Crystals that contain germanium: volume per atom and Young's modulus

For 6 crystals that contain germanium, the volume per atom and Young's modulus were calculated with PBEsol in SIESTA and are given in the table.

| crystal | structure | volume per atom (Å³) | Young's modulus (GPa) |
|---|---|---|---|
| NaGe2 | CdI2 type | 23.48 | 43.0 |
| Ge3Sn5 | P-43m | 30.72 | 69.3 |
| Ga4SiGeSe2 | I-4 | 23.84 | 80.8 |
| Ti2NiPtGe2 | P-4m2 | 16.03 | 192.9 |
| CoGe | P2_13 | 12.02 | 237.1 |
| Si4GeC3 | P-43m | 12.77 | 266.3 |

Where the Young's modulus is higher, the volume per atom is usually smaller. An exception is Ge3Sn5: its Young's modulus is higher than that of NaGe2 (69.3 GPa against 43.0 GPa), yet its volume per atom is larger (30.72 Å³ against 23.48 Å³). The largest volume per atom in the table is found for Ge3Sn5 (30.72 Å³), the smallest for CoGe (12.02 Å³).